## Record of band gaps for crystals that contain selenium

Runs in GPAW with GLLB-SC gave the band gaps of the 18 crystals that contain selenium listed in the table. Before these runs, the structures had been relaxed using HSE06. The mean atomic mass was added from the formula and did not come from the calculations. Some of these crystals exist only on paper. Calculations of this kind gave no indication whether all of them can be made.

```
crystal,band gap (eV),mean atomic mass (u)
HgSe (P3_221),2.36,140
Pt8SeS7 (P1),0.80,117
HfSe2 (Pca2_1),1.60,112
Bi2SeO2 (I4/mmm),1.63,106
ZnSnPbSe3 (P3m1),1.47,105
ZnCdPbSe3 (P3m1),2.04,104
CdSe (wurtzite),1.45,96
SnSe2 (I-42d),2.70,92
HfTiSe4 (Pc),0.73,90
GaAgSe2 (I-42d),1.12,84
Ag2SiSe3 (Cmc2_1),1.48,80
Al2CuAuSe4 (I-4),1.81,79
AlAgSe2 (I-42d),2.58,73
GaCuSe2 (I-42d),1.05,73
Ga4Si2SeS (I-4),2.02,56
MgSe (zinc blende),4.99,52
BeSe (zinc blende),4.20,44
BeSe (NiAs type),1.18,44
```

The band gap was largest for MgSe (4.99 eV) and smallest for HfTiSe4 (0.73 eV). The band gap and the mean atomic mass did not follow each other in any clear way here. The band gap of ZnCdPbSe3 (2.04 eV) was close to that of Ga4Si2SeS (2.02 eV). Their mean atomic mass still differed clearly, at 104 u against 56 u.